## Results for crystals that contain selenium: effective electron mass and band gap

The effective electron mass and band gap in this table rest on calculations with PBE in GPAW and cover 10 crystals that contain selenium. The geometries rest on a prior relaxation with PBEsol, a different method from the one used for the values. The formula of each crystal fixes its mean atomic mass, so this column is not a calculated result.

| crystal | electron mass (mₑ) | mean atomic mass (u) | band gap (eV) |
|---|---|---|---|
| HfSnSe4 (I-4) | 0.6 | 102.18 | 0.8 |
| ZrSnSe4 (I-4) | 0.7 | 87.64 | 0.8 |
| TiSnSe4 (I-4) | 0.6 | 80.41 | 0.5 |
| MgCdSe2 (R-3m) | 0.2 | 73.66 | 0.6 |
| VGaCu2Se4 (I-4) | 1.4 | 70.46 | 0.4 |
| Mg5HgTeSe4S (Cm) | 0.2 | 66.47 | 1.5 |
| CaZnSe2 (P3m1) | 0.1 | 65.85 | 1.4 |
| FeSeS (Pmn2_1) | 1.5 | 55.63 | 0.6 |
| Na5InSe4 (P2_1/m) | 0.2 | 54.57 | 1.5 |
| Zn3Be3Se5S (P3m1) | 0.2 | 54.17 | 2.1 |

The effective electron mass ranges from 0.1 mₑ for CaZnSe2 to 1.5 mₑ for FeSeS. The band gap and the effective electron mass mostly run in opposite directions: a larger band gap usually comes with a smaller effective electron mass. Against the trend, the effective electron mass of Zn3Be3Se5S is larger than that of CaZnSe2, 0.2 mₑ against 0.1 mₑ, although its band gap is larger, 2.1 eV against 1.4 eV. The effective electron mass neither rises nor falls all the way along TiSnSe4 0.6 mₑ, ZrSnSe4 0.7 mₑ, HfSnSe4 0.6 mₑ, where a single element descends its group.